Crystals of space group P2_12_12 that contain oxygen, with calculated density, lattice parameter b and lattice parameter c

Listed below are 6 crystals of space group P2_12_12 that contain oxygen together with their density, lattice parameter b and lattice parameter c. The values come from rigid-ion Morse calculations performed in LAMMPS 22 Jul 2025.

```
crystal	density (g/cm³)	b (Å)	c (Å)
GeSnO4	6.697	5.03	5.50
SnSiO4	5.785	5.04	5.34
ZrGeO4	5.743	5.15	5.54
ZrSiO4	4.815	5.16	5.37
ZrTiO4	4.878	5.21	5.64
SiGeO4	5.146	4.65	5.28
```

There is a general tendency for the lattice parameter b to increase along with the lattice parameter c, with some departures from it. One departure concerns GeSnO4 and SnSiO4. The lattice parameter c is 5.50 Å for GeSnO4 and 5.34 Å for SnSiO4, while the lattice parameter b is 5.03 Å and 5.04 Å respectively, so the lattice parameter b of GeSnO4 is smaller despite the larger lattice parameter c. The lattice parameter b is largest for ZrTiO4 and smallest for SiGeO4, with values of 5.21 Å and 4.65 Å respectively.